Calculations with SevenNet-0 in SevenNet 0.13.0 give the volume per atom, elastic constant C12 and elastic constant C33 of the 11 crystals that contain sulfur shown in the table. Some of these crystals exist only on paper, and calculations of this kind cannot show whether all of them can be made.

| crystal | volume per atom (Å³) | C12 (GPa) | C33 (GPa) |
|---|---|---|---|
| K5AuCS (R3m) | 40.487 | 9 | 0.80 |
| NaInS (P4/mmm) | 28.266 | 17 | 73.41 |
| Na2Li2SeS (R3m) | 21.503 | 21 | 40.39 |
| Ba2TiNbS6 (P-3m1) | 23.719 | 31 | 94.87 |
| RbLiSO (P3m1) | 24.559 | 33 | 44.13 |
| Mg5SeS4 (I4/mmm) | 18.501 | 37 | 107.35 |
| Mg2GaAgS4 (I-42m) | 22.695 | 46 | 68.07 |
| Mg2HgSn2S5 (I4/mmm) | 21.780 | 48 | 90.48 |
| MgZn4S5 (R3m) | 20.780 | 51 | 116.44 |
| ZnAg2PbS4 (I-42m) | 24.339 | 55 | 61.59 |
| SnPbSO2 (P4/mmm) | 17.393 | 85 | 155.15 |

The elastic constant C33 broadly runs against the volume per atom: crystals whose volume per atom is larger mostly have a lower elastic constant C33. Although the volume per atom of NaInS is larger than that of Na2Li2SeS (28.266 Å³ against 21.503 Å³), its elastic constant C33 is higher (73.41 GPa against 40.39 GPa). K5AuCS has the largest volume per atom in the table, at 40.487 Å³, and SnPbSO2 the smallest, at 17.393 Å³.